Calculated mean nearest-neighbour distance, band gap and energy above the bulk for sheets that contain lead

Calculations with LDA in CP2K gave mean nearest-neighbour distance, band gap and energy above the bulk for 10 sheets that contain lead, as tabulated below.

```
crystal             form  mean nearest-neighbour distance (Å)  band gap (eV)  energy above the bulk (J/m²)
ZrPbS2F2    single layer                                 2.38            1.9                         0.556
PbSnS2          3 layers                                 2.59            0.4                         0.503
Sn3PbO4     single layer                                 2.18            2.6                         0.486
GePbTeC         2 layers                                 2.24            0.0                         0.396
SnPbO2          2 layers                                 2.23            1.1                         0.336
PbSb2Te4        2 layers                                 3.06            0.4                         0.314
PbO             2 layers                                 2.19            2.3                         0.267
Tl2GePbTe2  single layer                                 2.76            0.0                         0.231
ZnPbTe2         3 layers                                 2.71            0.4                         0.197
TiPbI3Cl3       2 layers                                 2.55            1.1                         0.146
```

GePbTeC and SnPbO2 have nearly the same mean nearest-neighbour distance, 2.24 Å and 2.23 Å, but clearly different band gap: 0.0 eV against 1.1 eV. The table shows a tendency for band gap to be smaller where mean nearest-neighbour distance is larger.

An exception: PbSnS2 has a mean nearest-neighbour distance of 2.59 Å against 2.24 Å for GePbTeC, so the larger value, but a band gap of 0.4 eV against 0.0 eV, which is larger. The 3 crystals that contain oxygen have a mean band gap of 2.0 eV. The others average 0.6 eV.